**Computed minimum direct gap, mean nearest-neighbour distance and effective hole mass for a set of crystals that contain oxygen**

Below are 10 crystals that contain oxygen with their minimum direct gap, mean nearest-neighbour distance and effective hole mass. Every value comes from a PBE calculation in GPAW 26.7.0.

```
crystal              minimum direct gap (eV)  mean nearest-neighbour distance (Å)  hole mass (mₑ)
PbZrO3 (Amm2)                           2.90                                2.104            0.61
LaAl2BiO6 (P-3m1)                       2.51                                1.983            2.01
TiO2 (Pbca)                             2.37                                1.891            1.54
ZrHfGe2O8 (Cmm2)                        2.29                                1.956            2.01
Hf2GeSnO8 (Cmm2)                        2.29                                2.002            1.90
Ti2Ge3SnO9 (P4/mmm)                     2.11                                2.098            1.37
LaNbO4 (P-4m2)                          2.11                                2.158            4.13
K3S2O (P3)                              1.54                                2.294            3.70
LuTlO2 (R-3m)                           1.39                                2.433            0.55
Ba2ScTaO6 (P4/mmm)                      1.29                                2.204            1.63
```

- PbZrO3 has the largest minimum direct gap in the table, 2.90 eV, and Ba2ScTaO6 has the smallest, at 1.29 eV.
- As a rule, though not without exceptions, a larger mean nearest-neighbour distance goes with a smaller minimum direct gap in this table.
- Compare PbZrO3 with ZrHfGe2O8: a larger mean nearest-neighbour distance for PbZrO3 (2.104 Å against 1.956 Å) comes with a larger minimum direct gap (2.90 eV against 2.29 eV).

These results say nothing about whether each crystal can be made, and some of the crystals exist only on paper.